Below are the calculated ionisation energy, mean nearest-neighbour distance and minimum direct gap of 12 films with (001) faces. The calculations used LDA as implemented in SIESTA.

| crystal | crystal structure | film | ionisation energy (eV) | mean nearest-neighbour distance (Å) | minimum direct gap (eV) |
|---|---|---|---|---|---|
| Hf3Ta2O10(001) | – | 8 Å, Ta at the surface | 3.61 | 1.942 | 0.8 |
| Ba2Ca3Cl10(001) | – | 10 Å, Ba at the surface | 5.27 | 2.709 | 4.6 |
| HfO2(001) | – | 8 Å, Hf at the surface | 5.34 | 1.982 | 3.2 |
| MgO(001) | rock salt | 6.3 Å | 5.39 | 2.081 | 3.9 |
| HfSO(001) | P2_13 | 5.6 Å | 5.89 | 2.082 | 2.6 |
| NaCl(001) | – | 14 Å, Na at the surface | 6.55 | 2.712 | 5.1 |
| SrWO4(001) | I4_1/a | 5.9 Å | 7.03 | 1.897 | 4.3 |
| SnO2(001) | rutile | 6.4 Å | 7.09 | 1.997 | 0.6 |
| TiO2(001) | Pbcn | 4.9 Å | 7.14 | 1.800 | 2.4 |
| ZrTiO4(001) | I4_1/a | 5.2 Å | 7.48 | 1.869 | 3.2 |
| ZnF2(001) | rutile | 7.8 Å | 7.48 | 1.915 | 4.1 |
| Li2TiF6(001) | P4_2/mnm | 4.5 Å | 8.41 | 1.863 | 4.9 |

Of all the entries, NaCl(001) reaches the largest minimum direct gap and SnO2(001) the smallest, with 5.1 eV and 0.6 eV respectively. Within this set, there is no evident tendency linking mean nearest-neighbour distance with minimum direct gap. With mean nearest-neighbour distances of 1.942 Å and 1.915 Å, Hf3Ta2O10(001) and ZnF2(001) are almost alike in this respect, but the minimum direct gap is 0.8 eV for Hf3Ta2O10(001) and 4.1 eV for ZnF2(001).